**Results for crystals of the WC type: density and lattice parameter a**

We calculate the density and lattice parameter a of 12 crystals of the WC type with PBEsol, using GPAW, and collect the values in the table below.

| crystal | density (g/cm³) | a (Å) |
|---|---|---|
| GeS | 4.616 | 3.5246 |
| LaY | 5.765 | 3.6123 |
| AlNi | 5.825 | 2.7292 |
| CrC | 6.577 | 2.6762 |
| MgBi | 7.257 | 3.6467 |
| ZrN | 7.281 | 3.0986 |
| NbC | 7.709 | 3.0229 |
| NbCu | 8.759 | 2.7261 |
| MnPd | 9.228 | 2.8105 |
| NiCu | 9.352 | 2.4709 |
| ZnPb | 9.585 | 3.5472 |
| PbSb | 9.776 | 3.3352 |

MgBi has the largest lattice parameter a in the table, at 3.6467 Å, and NiCu the smallest, at 2.4709 Å. The density does not follow the lattice parameter a in any clear way here.